Each row of the table is one of 9 crystals of space group F-43m that contain palladium. The columns give the elastic constant C12, mean nearest-neighbour distance, elastic constant C44 and minimum optical phonon frequency. These are results of PET-OMat-S calculations in UPET 0.3.1.

| crystal | C12 (GPa) | mean nearest-neighbour distance (Å) | C44 (GPa) | min. optical phonon at Γ (cm⁻¹) |
|---|---|---|---|---|
| ZnBe4Pd | 70.9 | 2.3055 | 110.0 | 178.91 |
| Cu2PdSn | 123.1 | 2.7062 | 47.9 | 114.16 |
| TiPd5 | 124.5 | 2.7238 | 61.7 | -67.15 |
| HfPd5 | 131.0 | 2.7412 | 62.8 | -55.05 |
| ZrPd5 | 124.4 | 2.7477 | 65.0 | -48.61 |
| LiMgAuPd | 84.9 | 2.7658 | 43.6 | 122.06 |
| CuAgPdSn | 107.7 | 2.7906 | 46.3 | 102.24 |
| LiMgPdSn | 65.0 | 2.8180 | 61.3 | 122.29 |
| LaGdPd4 | 95.8 | 2.9129 | 42.4 | 35.25 |

As a rule, a higher elastic constant C44 goes with a smaller mean nearest-neighbour distance in this table. The tendency does not hold for ZrPd5 and Cu2PdSn. The elastic constant C44 of ZrPd5 is 65.0 GPa, that of Cu2PdSn is 47.9 GPa. The mean nearest-neighbour distance of ZrPd5 is 2.7477 Å, that of Cu2PdSn is 2.7062 Å, so it is larger for ZrPd5. Look at TiPd5 2.7238 Å, ZrPd5 2.7477 Å, HfPd5 2.7412 Å. Going down the group, the mean nearest-neighbour distance neither rises nor falls throughout. Check the phonon table for negative frequencies. Each one stands for an imaginary frequency. Their presence means that this form of the structure is not stable.